**Table of lattice parameter a and formation energy for crystals with the rock-salt structure that contain sulfur**

The table lists the lattice parameter a and formation energy of 10 crystals with the rock-salt structure that contain sulfur. All values were calculated with PET-OMat-S in UPET 0.3.1.

<table>
<tr><th>crystal</th><th>a (Å)</th><th>formation energy (eV/atom)</th></tr>
<tr><td>CaS</td><td>5.72</td><td>-2.16</td></tr>
<tr><td>SrS</td><td>6.06</td><td>-2.16</td></tr>
<tr><td>BaS</td><td>6.46</td><td>-2.09</td></tr>
<tr><td>MgS</td><td>5.23</td><td>-1.43</td></tr>
<tr><td>ZrS</td><td>5.23</td><td>-1.38</td></tr>
<tr><td>PbS</td><td>6.00</td><td>-0.55</td></tr>
<tr><td>InS</td><td>5.69</td><td>-0.41</td></tr>
<tr><td>GeS</td><td>5.44</td><td>-0.21</td></tr>
<tr><td>NiS</td><td>4.73</td><td>-0.20</td></tr>
<tr><td>CuS</td><td>4.87</td><td>-0.08</td></tr>
</table>

The lattice parameter a and the formation energy tend to move in opposite directions. A crystal with a larger lattice parameter a usually has a lower formation energy. An exception is InS. Its lattice parameter a is larger than that of MgS, at 5.69 Å against 5.23 Å. Its formation energy is higher, though, at -0.41 eV/atom against -1.43 eV/atom.